The density of states near the Fermi level and net spin moment per atom of 6 crystals of space group P-4m2 have been calculated with PBE, using SIESTA 5.4.2. The results are collected in the following table. The mean atomic mass is included for reference and follows from the formula rather than from the calculations.

<table>
<tr><th>crystal</th><th>DOS within 0.2 eV of the Fermi level (states/eV per atom)</th><th>net moment per atom (μB)</th><th>mean atomic mass (u)</th></tr>
<tr><td>Mn2Co3Ni3</td><td>1.379</td><td>1.3</td><td>57.84</td></tr>
<tr><td>Co3Ni3Ru2</td><td>1.299</td><td>1.1</td><td>69.38</td></tr>
<tr><td>MnCoCu3Pd3</td><td>0.988</td><td>0.8</td><td>77.97</td></tr>
<tr><td>Co2NiIrGe2</td><td>1.161</td><td>0.5</td><td>85.67</td></tr>
<tr><td>NbVO4</td><td>0.235</td><td>0.3</td><td>34.64</td></tr>
<tr><td>HfVS4</td><td>0.555</td><td>0.2</td><td>59.61</td></tr>
</table>

For Mn2Co3Ni3 a net spin moment per atom of 1.3 μB was obtained, the largest in the set, and for HfVS4 one of 0.2 μB, the smallest. Crystals with a higher density of states near the Fermi level tend to have a larger net spin moment per atom as well. This tendency is not followed by Co2NiIrGe2 and MnCoCu3Pd3. Although Co2NiIrGe2 has the higher density of states near the Fermi level (1.161 states/eV per atom, compared with 0.988 states/eV per atom for MnCoCu3Pd3), its net spin moment per atom of 0.5 μB is smaller than the 0.8 μB of MnCoCu3Pd3. For the 3 entries that contain nickel, the mean net spin moment per atom comes to 1.0 μB. The other entries give a mean of 0.4 μB.